Crystals that contain palladium compared by maximum atomic spin moment and density of states near the Fermi level

This table gives calculated values of the maximum atomic spin moment and density of states near the Fermi level for 10 crystals that contain palladium, obtained with r2SCAN in VASP. All calculations used structures previously relaxed with PBEsol. No calculation is involved in the mean atomic mass, which follows from the composition given by the formula.

| crystal | structure | mean atomic mass (u) | max. spin moment of an atom (μB) | DOS within 0.2 eV of the Fermi level (states/eV per atom) |
|---|---|---|---|---|
| FePd | P4/mmm | 81 | 3.18 | 0.6 |
| FeCo2Pd | P4/mmm | 70 | 3.07 | 0.7 |
| CoPd2Pt | P2/m | 117 | 2.22 | 1.0 |
| CoPd | C2/m | 83 | 2.11 | 0.9 |
| CoNi6Pd | R-3m | 65 | 2.09 | 1.0 |
| CoNi2Pd | P3m1 | 71 | 2.03 | 1.2 |
| VNiPd | P4/nmm | 72 | 1.43 | 0.8 |
| Ni3Pd2Pt3 | P4mm | 122 | 0.96 | 0.9 |
| Ni2Pd | Immm | 75 | 0.84 | 1.3 |
| Ni3Pd | Imm2 | 71 | 0.81 | 1.2 |

There is a general tendency for the density of states near the Fermi level to be lower where the maximum atomic spin moment is larger. CoPd2Pt and VNiPd run against this tendency. Although the maximum atomic spin moment of CoPd2Pt is larger, 2.22 μB as against 1.43 μB, its density of states near the Fermi level (1.0 states/eV per atom) is higher than that of VNiPd (0.8 states/eV per atom).